Calculated elastic constant C12 and Grüneisen parameter for crystals of space group R3m

This table lists the elastic constant C12 and Grüneisen parameter of 15 crystals of space group R3m. All values were calculated with PET-OMAD-S in UPET.

\begin{tabular}{lrr}
\hline
crystal & C12 (GPa) & Grüneisen parameter at 300 K \\
\hline
ZnGeN2 & 112 & 0.90 \\
MgTe & 33 & 0.15 \\
MgHgS2 & 48 & 0.15 \\
MgGeN2 & 98 & 0.97 \\
InAlN2 & 102 & 0.82 \\
GaBP2 & 61 & 0.76 \\
SnPbSeS & 30 & 2.37 \\
GePbTeSe & 24 & 1.93 \\
ZnHgSe2 & 39 & 0.45 \\
In4SbAs2P & 35 & 0.59 \\
MgCdS2 & 47 & 0.55 \\
Cd2TeS & 36 & 0.77 \\
GaInN2 & 97 & 0.86 \\
Cd2TeSe & 34 & 0.57 \\
CdGeN2 & 80 & 0.94 \\
\hline
\end{tabular}

The 4 crystals that contain selenium have a mean Grüneisen parameter of 1.33. For the others the mean is 0.68. The elastic constant C12 and the Grüneisen parameter do not follow each other in any clear way in this set.